**Computed mean nearest-neighbour distance, effective hole mass and effective electron mass for crystals of three elements**

Here are 9 crystals of three elements, each with its mean nearest-neighbour distance, effective hole mass and effective electron mass as calculated with rev-vdW-DF2 in Quantum ESPRESSO 7.5.

```
crystal	mean nearest-neighbour distance (Å)	hole mass (mₑ)	electron mass (mₑ)
Ge3SnO6 (R3)	1.9602	1.197	1.3
AlB5N6 (P-62m)	1.4908	0.919	1.0
MgSiF6 (P4/mmm)	1.7537	2.492	0.7
WMoSe4 (P-3m1)	2.5405	1.025	0.6
CdSnO2 (P4/nmm)	2.2370	0.775	0.6
MgGe3O4 (Amm2)	1.9907	1.548	0.4
Ge2PBr (Pmn2_1)	2.5006	0.428	0.4
ZnSnTe2 (R3m)	2.7171	0.284	0.3
Sn2SeS (Pmc2_1)	2.6936	0.454	0.2
```

Of all entries, ZnSnTe2 has the largest mean nearest-neighbour distance (2.7171 Å) and AlB5N6 the smallest mean nearest-neighbour distance (1.4908 Å). On the whole, the effective electron mass drops as the mean nearest-neighbour distance rises, though not in every case. WMoSe4 and MgGe3O4 go against this. WMoSe4 has the larger mean nearest-neighbour distance (2.5405 Å against 1.9907 Å), yet its effective electron mass is larger (0.6 mₑ against 0.4 mₑ).